Listed below are 14 crystals of space group I4mm that contain carbon with their lattice parameter a, elastic constant C12, minimum optical phonon frequency and maximum zone-centre phonon frequency without LO shift. All values were computed with SevenNet-l3i5 using SevenNet 0.13.0.

| crystal | a (Å) | C12 (GPa) | min. optical phonon at Γ (cm⁻¹) | max. phonon at Γ, no LO shift (cm⁻¹) |
|---|---|---|---|---|
| TaNbCrC3 | 3.12 | 313.9 | 88.62 | 765.0 |
| TaNbVC3 | 3.12 | 311.1 | 108.39 | 762.0 |
| Nb2WCN2 | 3.13 | 320.9 | 31.20 | 758.3 |
| TiTaNbC3 | 3.15 | 229.7 | 123.37 | 720.0 |
| Ti2NbCN2 | 3.07 | 211.1 | 151.81 | 692.2 |
| Ti2VCN2 | 2.99 | 173.5 | 152.80 | 686.5 |
| Nb2VCN2 | 3.11 | 232.9 | 101.76 | 663.7 |
| HfTi2CN2 | 3.10 | 178.9 | 138.52 | 656.7 |
| HfTaNbC3 | 3.22 | 235.1 | 108.41 | 653.8 |
| Nb2AlCN2 | 3.13 | 199.4 | 71.89 | 650.4 |
| HfTa3NbC5 | 3.20 | 254.4 | 75.65 | 625.8 |
| TaNb2CN2 | 3.14 | 274.2 | 82.18 | 570.4 |
| Zr2NbCN2 | 3.26 | 213.3 | 119.48 | 567.2 |
| Zr2HfCN2 | 3.27 | 192.8 | 117.21 | 559.6 |

Nb2WCN2 shows the highest elastic constant C12 of the set, 320.9 GPa, and Ti2VCN2 the lowest, 173.5 GPa. Where the minimum optical phonon frequency is higher, the elastic constant C12 is mostly lower. Compare TaNbVC3 and Nb2AlCN2. The minimum optical phonon frequency is higher for TaNbVC3 (108.39 cm⁻¹) than for Nb2AlCN2 (71.89 cm⁻¹), while the elastic constant C12 is higher for TaNbVC3 (311.1 GPa) than for Nb2AlCN2 (199.4 GPa). TaNbVC3 and HfTaNbC3 have nearly the same minimum optical phonon frequency, 108.39 cm⁻¹ and 108.41 cm⁻¹, but clearly different elastic constants C12, 311.1 GPa and 235.1 GPa. For the 11 entries that contain niobium, the mean elastic constant C12 comes to 254.2 GPa. For the rest it is 181.7 GPa.